Point defects in crystals that contain silicon: gap between filled and empty levels and maximum shift of a host atom

Below are GFN1-xTB results for 7 point defects in crystals that contain silicon. The calculations were run in tblite and give the gap between filled and empty levels and maximum shift of a host atom of each crystal.

| crystal | crystal structure | defect | gap between filled and empty levels (eV) | max. shift of a host atom (Å) |
|---|---|---|---|---|
| SiGe2 | P3m1 | Si-on-Ge antisite (site 3 of 8), cell of 36 atoms | 0.335 | 0.0 |
| SiC | I-4m2 | Li interstitial, +1% biaxial strain in the (001) plane, cell of 33 atoms | 0.000 | 0.1 |
| SiGe7 | P-42m | Si vacancy, −1.5% biaxial strain in the (001) plane, cell of 31 atoms | 0.000 | 0.2 |
| Si2Ge | Pm | Ge vacancy (site 2 of 4), cell of 23 atoms | 0.000 | 0.4 |
| Si4SnC5 | P3m1 | Sn-on-C antisite (site 5 of 5), cell of 30 atoms | 0.833 | 0.5 |
| Si2GeN4 | Cc | Si interstitial, cell of 29 atoms | 2.202 | 0.8 |
| HfSi4GeN8 | I-4 | Si interstitial, cell of 29 atoms | 1.149 | 1.0 |

Sorting by maximum shift of a host atom roughly sorts the crystals by gap between filled and empty levels as well. Where the maximum shift of a host atom is larger, the gap between filled and empty levels is usually larger. Compare the Si vacancy in SiGe7 with the Si-on-Ge antisite in SiGe2. The maximum shift of a host atom is 0.2 Å for the Si vacancy in SiGe7 and 0.0 Å for the Si-on-Ge antisite in SiGe2. The gap between filled and empty levels, however, is 0.000 eV for the Si vacancy in SiGe7 and 0.335 eV for the Si-on-Ge antisite in SiGe2, so that of the Si vacancy in SiGe7 is smaller.